### A table of calculated Young's modulus and elastic constant C12 for crystals of space group R32

Using UPET and PET-OMat-S, we determined the Young's modulus and elastic constant C12 of 10 crystals of space group R32. The table summarizes these results.

```
crystal    Young's modulus (GPa)  C12 (GPa)
GeO2                          40      23.44
ZnAu5                         50     122.55
V2Al3As3                      86      70.11
Zr3Hf2Al                      92      64.78
Cr3Mo3Pb2                    107     112.97
Ti3Ta3Al2                    121     104.72
Cr3Mo3Sn2                    172      75.34
Ta5Mo3                       207     152.89
Nb3P2C                       256     118.40
Cr3Mo3Ge2                    275     169.80
```

Of the crystals listed, Cr3Mo3Ge2 had the highest elastic constant C12 (169.80 GPa) and GeO2 the lowest (23.44 GPa). The data showed a general tendency for the Young's modulus to be higher where the elastic constant C12 was higher. The comparison of ZnAu5 with Cr3Mo3Sn2 ran counter to this: an elastic constant C12 of 122.55 GPa against 75.34 GPa came with a Young's modulus of 50 GPa against 172 GPa, so the Young's modulus of ZnAu5 was lower.